The band gaps of crystals of three elements

Listed below are 8 crystals of three elements together with their band gaps, as calculated in FLEUR at the WC level. The geometries used here come from an earlier relaxation with PBE. We include the mean atomic mass for comparison, but it is derived from the formula rather than from the calculations.

```json
[
  {"crystal": "LuAlO3", "structure": "R32", "band gap (eV)": 4.06, "mean atomic mass (u)": 50.0},
  {"crystal": "PbTiO3", "structure": "P4mm", "band gap (eV)": 1.87, "mean atomic mass (u)": 60.6},
  {"crystal": "Ba4TeSe3", "structure": "Pm-3m", "band gap (eV)": 1.80, "mean atomic mass (u)": 114.2},
  {"crystal": "In2BrCl", "structure": "P4/mmm", "band gap (eV)": 1.02, "mean atomic mass (u)": 86.2},
  {"crystal": "Ga6As5P", "structure": "Cm", "band gap (eV)": 0.25, "mean atomic mass (u)": 68.7},
  {"crystal": "ZnCdO2", "structure": "P3m1", "band gap (eV)": 0.00, "mean atomic mass (u)": 52.4},
  {"crystal": "In3Sb2As", "structure": "Imm2", "band gap (eV)": 0.00, "mean atomic mass (u)": 110.5},
  {"crystal": "Ti2AlCu", "structure": "Pmmm", "band gap (eV)": 0.00, "mean atomic mass (u)": 46.6}
]
```

The 3 crystals that contain oxygen have a mean band gap of 1.98 eV, the others a mean of 0.61 eV. In this table there is no clear relation between the mean atomic mass and the band gap.